## Table of minimum direct gaps, crystals that contain nitrogen

Below are minimum direct gaps of 11 crystals that contain nitrogen. The values come from PBE0@PBE calculations run in GPAW. Geometry came from a prior LDA relaxation. Atomic masses were taken from the formulas. They are not calculation output.

```
crystal    structure  mean atomic mass (u)  minimum direct gap (eV)
Si3N4           P31c                 20.04                      6.9
Si2GeN4       P2_1/m                 26.40                      6.3
GaAlN2          P3m1                 31.18                      5.1
AlGa2N3         P3m1                 34.74                      4.5
Ga3AlN4           Cm                 36.52                      4.6
Al2GaInN4        I-4                 36.82                      4.1
Ge3N4           P31c                 39.13                      4.7
Ge3N4          I-43d                 39.13                      4.2
GaN        NiAs type                 41.87                      3.9
GaIn2N3        P-3m1                 56.90                      2.5
Sn3N4           P31c                 58.88                      2.3
```

Minimum direct gap ranges from 2.3 eV for Sn3N4 to 6.9 eV for Si3N4. In most pairs of crystals, the one with the larger minimum direct gap has the lower mean atomic mass. Ge3N4 (P31c) and AlGa2N3 break the pattern. Minimum direct gap: 4.7 eV for Ge3N4 (P31c), 4.5 eV for AlGa2N3. Mean atomic mass: 39.13 u for Ge3N4 (P31c), 34.74 u for AlGa2N3, so the mean atomic mass of Ge3N4 (P31c) is higher.